### Films with (11-20) faces, calculated work function and density of states near the Fermi level

Values of work function and density of states near the Fermi level for 7 films with (11-20) faces are given below. They were calculated with SIESTA 5.4.2 at the LDA level. All structures had first been relaxed using r2SCAN.

```
crystal,crystal structure,film,work function (eV),DOS within 0.2 eV of the Fermi level (states/eV per atom)
ZrHfNbN3(11-20),P3m1,9.5 Å,2.949,0.413
Y4InAgHg2(11-20),R-3m,10.3 Å,3.166,1.155
HfB2(11-20),P6/mmm,9.4 Å,4.352,0.476
NbSi2(11-20),P6_422,4.0 Å,4.393,0.629
CuAuSn2(11-20),P312,11.0 Å,4.423,0.437
AgRu(11-20),R-3m,6.8 Å,4.552,1.246
Al6NiCuPt2(11-20),P3m1,6.2 Å,4.705,0.405
```

The density of states near the Fermi level does not follow the work function in any clear way in these data. For Al6NiCuPt2(11-20) the work function is 4.705 eV, the largest value here. For ZrHfNbN3(11-20) it is 2.949 eV, the smallest value.